Below are the electron affinity, minimum direct gap and ionisation energy of 19 films with (001) faces. They come from rSCAN calculations in VASP. We used structures relaxed with PBEsol.

<table>
<tr><th>crystal</th><th>crystal structure</th><th>film</th><th>electron affinity (eV)</th><th>minimum direct gap (eV)</th><th>ionisation energy (eV)</th></tr>
<tr><td>LiF(001)</td><td>rock salt</td><td>16.0 Å</td><td>0.445</td><td>7.837</td><td>8.18</td></tr>
<tr><td>SrCa2O3(001)</td><td>–</td><td>14 Å, Sr at the surface</td><td>0.838</td><td>2.283</td><td>3.12</td></tr>
<tr><td>Cs2RbBr3(001)</td><td>–</td><td>10 Å, Cs at the surface</td><td>0.852</td><td>4.899</td><td>5.73</td></tr>
<tr><td>RbBr(001)</td><td>–</td><td>10 Å, Rb at the surface</td><td>1.229</td><td>4.939</td><td>6.17</td></tr>
<tr><td>RbK2Br3(001)</td><td>–</td><td>10 Å, K at the surface</td><td>1.482</td><td>4.929</td><td>6.37</td></tr>
<tr><td>Sc2SnO5(001)</td><td>–</td><td>10 Å, O at the surface</td><td>1.827</td><td>4.102</td><td>5.71</td></tr>
<tr><td>SnF2(001)</td><td>P4_12_12</td><td>12.4 Å</td><td>2.218</td><td>4.357</td><td>5.98</td></tr>
<tr><td>Ca2MgO3(001)</td><td>–</td><td>14 Å, Mg at the surface</td><td>2.350</td><td>3.669</td><td>5.83</td></tr>
<tr><td>SnTe(001)</td><td>rock salt</td><td>12.5 Å</td><td>3.542</td><td>0.502</td><td>4.04</td></tr>
<tr><td>SiGe(001)</td><td>Pmma</td><td>22.2 Å, H-capped</td><td>3.817</td><td>0.890</td><td>4.71</td></tr>
<tr><td>TiO2(001)</td><td>Pnma</td><td>13.5 Å</td><td>3.966</td><td>3.085</td><td>6.98</td></tr>
<tr><td>NaSi2(001)</td><td>P4_132</td><td>6.4 Å</td><td>3.974</td><td>0.338</td><td>4.30</td></tr>
<tr><td>AgCl(001)</td><td>rock salt</td><td>10.9 Å</td><td>4.091</td><td>2.720</td><td>5.69</td></tr>
<tr><td>Li2PtF6(001)</td><td>P4_2/mnm</td><td>9.2 Å</td><td>4.610</td><td>2.928</td><td>7.54</td></tr>
<tr><td>TaNO(001)</td><td>P2_1/c</td><td>7.7 Å</td><td>5.057</td><td>2.186</td><td>7.24</td></tr>
<tr><td>RbAg2Br3(001)</td><td>–</td><td>10 Å, Ag at the surface</td><td>5.254</td><td>2.032</td><td>7.12</td></tr>
<tr><td>TiSiO4(001)</td><td>P2_1</td><td>4.8 Å</td><td>5.350</td><td>1.236</td><td>6.56</td></tr>
<tr><td>Sc2SnSe2O3(001)</td><td>–</td><td>10 Å, Se at the surface</td><td>5.495</td><td>0.213</td><td>5.71</td></tr>
<tr><td>Sb3N5(001)</td><td>Cmcm</td><td>15.6 Å</td><td>5.604</td><td>0.491</td><td>6.02</td></tr>
</table>

Crystals with a larger minimum direct gap tend to have a smaller electron affinity. Compare SnF2(001) with SrCa2O3(001). The minimum direct gap of SnF2(001) is larger, at 4.357 eV against 2.283 eV. But its electron affinity is larger, at 2.218 eV against 0.838 eV. The electron affinity is largest for Sb3N5(001), at 5.604 eV, and smallest for LiF(001), at 0.445 eV.